Table of maximum atomic spin moment and band gap on the k-point mesh for crystals that contain barium

Below are 12 crystals that contain barium. The maximum atomic spin moment and band gap on the k-point mesh in the table come from r2SCAN calculations run in VASP. These runs start from structures that had already been relaxed with PBE+U. Gaps under 0.1 eV are given as zero.

| crystal | structure | max. spin moment of an atom (μB) | gap on the k-point mesh (eV) |
|---|---|---|---|
| BaMn2B2O7 | P1 | 3.78 | 0.6 |
| BaLa2FeO5 | P4/mbm | 3.57 | 1.4 |
| Ba2Co3O5 | Immm | 2.48 | 0.6 |
| Ba2SrCo3O6 | P6_322 | 2.44 | 1.4 |
| Ba5CrNi2O10 | I4/mmm | 2.49 | 0.0 |
| Ba4Mn3F14 | P-62m | 4.61 | 3.4 |
| BaSr2Ni6O12 | P-6 | 1.21 | 0.0 |
| Ba3LuV4O12 | R-3m | 1.60 | 0.2 |
| Ba3Sr3Cr5O15 | P1 | 2.77 | 0.1 |
| Ba6Y2Co4O15 | C2 | 2.92 | 0.7 |
| Ba3Cr2WO9 | P6_3/mmc | 2.77 | 2.1 |
| Ba3SrMn2O6 | Cc | 4.26 | 2.3 |

The maximum atomic spin moment ranges from 1.21 μB for BaSr2Ni6O12 up to 4.61 μB for Ba4Mn3F14. There is a tendency for the maximum atomic spin moment to be larger where the band gap on the k-point mesh is larger. Ba2SrCo3O6 has a larger band gap on the k-point mesh than Ba3Sr3Cr5O15 (1.4 eV vs. 0.1 eV), yet the maximum atomic spin moment of Ba2SrCo3O6 is smaller: 2.44 μB vs. 2.77 μB. The 3 crystals that contain manganese have a mean maximum atomic spin moment of 4.22 μB, against 2.47 μB for the rest.